### Crystals of space group P-6m2 that contain germanium: longitudinal speed of sound and elastic constant C11

For 7 crystals of space group P-6m2 that contain germanium, the table gives the longitudinal speed of sound and elastic constant C11. The calculations used r2SCAN as implemented in the unnamed plane-wave code.

```
crystal,longitudinal speed of sound (km/s),C11 (GPa)
RbGe2AsBr2,3.452,45.4
La3ScGe3,4.186,104.1
BaAlGe,4.611,111.0
SiGe,6.548,179.4
W2SiGe,5.457,295.8
Cr3Ge2,6.316,306.3
Mo2GeC,7.182,401.2
```

Mo2GeC has the highest elastic constant C11, at 401.2 GPa, and RbGe2AsBr2 the lowest, at 45.4 GPa. In general, a higher elastic constant C11 goes with a higher longitudinal speed of sound, with some exceptions. Compare W2SiGe and SiGe. The elastic constant C11 is 295.8 GPa for W2SiGe and 179.4 GPa for SiGe. The longitudinal speed of sound of W2SiGe, 5.457 km/s, is nevertheless lower than that of SiGe, 6.548 km/s.